Here you will find 13 crystals of space group P3m1 that contain sulfur together with their lattice parameter a, elastic constant C33 and density. Every value comes from a PBE calculation run in GPAW 26.7.0.

```
crystal	a (Å)	C33 (GPa)	density (g/cm³)
Al2CS	3.4590	140.5	2.577
ZnBeS2	3.6417	179.9	3.321
MgZn2SeS2	3.9750	113.6	3.708
MgCd3S4	4.1539	87.1	4.038
Zn3CdS4	3.9187	125.9	4.215
Cd2SeS	4.2784	81.3	5.035
Cd4TeSe2S	4.3979	71.2	5.288
Cd2HgS3	4.2060	86.4	5.495
Cd2HgSeS2	4.2683	81.9	5.729
CdHgS2	4.2197	84.5	5.912
Cd2HgTe2S	4.5198	68.2	6.041
CdHgSeS	4.3135	78.6	6.214
Hg3TeSeS	4.4598	70.7	7.395
```

The lattice parameter a mostly runs against the elastic constant C33: when the elastic constant C33 is higher, the lattice parameter a is usually smaller. An example that goes the other way: the elastic constant C33 of ZnBeS2 (179.9 GPa) is higher than that of Al2CS (140.5 GPa), and still ZnBeS2 has a larger lattice parameter a, 3.6417 Å compared with 3.4590 Å. Averaged over the 3 crystals that contain zinc, the elastic constant C33 is 139.8 GPa. For the remaining crystals it is 85.0 GPa.